# Calculated maximum atomic spin moment and density of states near the Fermi level for iron-doped crystals that contain nickel

Below are maximum atomic spin moment and density of states near the Fermi level for 9 iron-doped crystals that contain nickel. Every value comes from PBE calculations done in the unnamed plane-wave code.

```json
[
  {"crystal": "Al2CoNi", "crystal structure": "Heusler", "defect": "Fe-doped, cell of 32 atoms", "max. spin moment of an atom (μB)": 0.8, "DOS within 0.4 eV of the Fermi level (states/eV per atom)": 0.52},
  {"crystal": "Zn2NiPd", "crystal structure": "Pmmm", "defect": "Fe-doped, cell of 32 atoms", "max. spin moment of an atom (μB)": 2.4, "DOS within 0.4 eV of the Fermi level (states/eV per atom)": 0.40},
  {"crystal": "Zn2NiCu", "crystal structure": "Pmmm", "defect": "Fe-doped, −2.4% biaxial strain in the (010) plane, cell of 32 atoms", "max. spin moment of an atom (μB)": 2.2, "DOS within 0.4 eV of the Fermi level (states/eV per atom)": 0.41},
  {"crystal": "AlNi", "crystal structure": "R-3m", "defect": "Fe-doped, +1.6% biaxial strain in the (0001) plane, cell of 32 atoms", "max. spin moment of an atom (μB)": 1.9, "DOS within 0.4 eV of the Fermi level (states/eV per atom)": 0.53},
  {"crystal": "NiPdSi", "crystal structure": "P-62m", "defect": "Fe-doped, cell of 27 atoms", "max. spin moment of an atom (μB)": 1.5, "DOS within 0.4 eV of the Fermi level (states/eV per atom)": 0.36},
  {"crystal": "NiCu3", "crystal structure": "Fm-3m", "defect": "Fe-doped, cell of 32 atoms", "max. spin moment of an atom (μB)": 2.7, "DOS within 0.4 eV of the Fermi level (states/eV per atom)": 0.57},
  {"crystal": "CoNi3O4", "crystal structure": "Cmmm", "defect": "Fe-doped, cell of 32 atoms", "max. spin moment of an atom (μB)": 3.7, "DOS within 0.4 eV of the Fermi level (states/eV per atom)": 0.76},
  {"crystal": "NiRu3", "crystal structure": "P-6m2", "defect": "Fe-doped, +1% biaxial strain in the (0001) plane, cell of 36 atoms", "max. spin moment of an atom (μB)": 2.6, "DOS within 0.4 eV of the Fermi level (states/eV per atom)": 1.06},
  {"crystal": "Ni3Pt2", "crystal structure": "C2/m", "defect": "Fe-doped, cell of 30 atoms", "max. spin moment of an atom (μB)": 3.0, "DOS within 0.4 eV of the Fermi level (states/eV per atom)": 1.38}
]
```

At the top of the range sits Fe-doped CoNi3O4, with a maximum atomic spin moment of 3.7 μB. Fe-doped Al2CoNi is at the bottom with 0.8 μB. Set side by side, density of states near the Fermi level and maximum atomic spin moment mostly move in the same direction, a higher density of states near the Fermi level going with a larger maximum atomic spin moment. An exception is Fe-doped Al2CoNi against Fe-doped Zn2NiPd. Its density of states near the Fermi level is higher (0.52 states/eV per atom against 0.40 states/eV per atom), yet its maximum atomic spin moment is smaller (0.8 μB against 2.4 μB).